Crystals of four elements: density, volume per atom, effective hole mass and band gap

The density, volume per atom, effective hole mass and band gap of 9 crystals of four elements were calculated with MS-PBEl in VASP and are tabulated below. Some of these crystals exist only on paper, and calculations of this kind cannot show whether all of them can be made.

| crystal | structure | density (g/cm³) | volume per atom (Å³) | hole mass (mₑ) | band gap (eV) |
|---|---|---|---|---|---|
| NaSr2AuO4 | P4/mmm | 6.2 | 15.284 | 1.417 | 1.865 |
| SrMnTeO6 | P312 | 4.9 | 13.906 | 2.932 | 2.037 |
| CaAlAsO | P6_3mc | 3.4 | 19.202 | 0.340 | 2.470 |
| Sr2AgAuO4 | C2/m | 7.0 | 16.203 | 0.816 | 1.665 |
| CaGaAsO | P6_3mc | 4.3 | 19.508 | 0.207 | 1.720 |
| CaInAsO | P6_3mc | 4.6 | 22.020 | 0.207 | 1.025 |
| SrMoTeO6 | P312 | 4.9 | 15.345 | 1.500 | 1.217 |
| Sr2LiAuO4 | P4/mmm | 6.4 | 14.351 | 1.409 | 1.697 |
| Sc2TaNbO8 | Immm | 5.6 | 12.153 | 2.142 | 2.521 |

A larger volume per atom tends to go with a smaller effective hole mass. The tendency does not hold for SrMoTeO6 and Sr2LiAuO4: the volume per atom of SrMoTeO6 is larger (15.345 Å³ against 14.351 Å³), while its effective hole mass is larger (1.500 mₑ against 1.409 mₑ). For the 3 crystals that contain calcium, the mean effective hole mass is 0.251 mₑ, against 1.703 mₑ for the others.